**Crystals of space group P6_3mc that contain carbon, density and lattice parameter a**

For 7 crystals of space group P6_3mc that contain carbon we now have density and lattice parameter a, calculated at the LDA level in GPAW 26.7.0. They are all in the table.

| crystal | density (g/cm³) | a (Å) |
|---|---|---|
| VAlC2 | 3.8 | 3.26 |
| NbAlC2 | 4.8 | 3.41 |
| TiAlWC | 8.7 | 2.97 |
| TaSbC2 | 7.8 | 3.34 |
| GeC | 6.0 | 3.21 |
| TaBiC2 | 9.6 | 3.40 |
| TaAlC2 | 7.7 | 3.42 |

In this table, density and lattice parameter a don't show any clear relation. Down the group the lattice parameter a goes up step by step, as VAlC2 3.26 Å, NbAlC2 3.41 Å, TaAlC2 3.42 Å shows. Mean lattice parameter a: 3.39 Å for the 3 crystals that contain tantalum, 3.21 Å for all others.